**Work function and density of states near the Fermi level across films with (100) faces**

The following table gives work function and density of states near the Fermi level for 6 films with (100) faces. The values were obtained from PBE calculations performed with SIESTA 5.4.2. The geometries were not optimised in these runs but taken from relaxations performed with PBEsol.

| crystal | crystal structure | film | work function (eV) | DOS within 0.2 eV of the Fermi level (states/eV per atom) |
|---|---|---|---|---|
| NiSi(100) | Pnma | 5.1 Å | 4.73 | 0.734 |
| Ti2BC(100) | – | 9 Å, Ti at the surface | 2.72 | 0.350 |
| Nb4CN2(100) | I-4m2 | 10.9 Å | 3.11 | 0.462 |
| BaPd2As2(100) | I4/mmm | 8.9 Å | 3.35 | 0.388 |
| Hf3C2N(100) | C2/m | 6.8 Å | 2.82 | 0.192 |
| WSiGe(100) | I4mm | 6.5 Å | 4.64 | 0.733 |

A larger work function is, for the most part, accompanied by a higher density of states near the Fermi level. The tendency does not hold for BaPd2As2(100) compared with Nb4CN2(100). Although the work function of BaPd2As2(100) is larger, 3.35 eV as opposed to 3.11 eV, its density of states near the Fermi level of 0.388 states/eV per atom is lower than the 0.462 states/eV per atom of Nb4CN2(100). The density of states near the Fermi level ranges from 0.192 states/eV per atom for Hf3C2N(100) to 0.734 states/eV per atom for NiSi(100).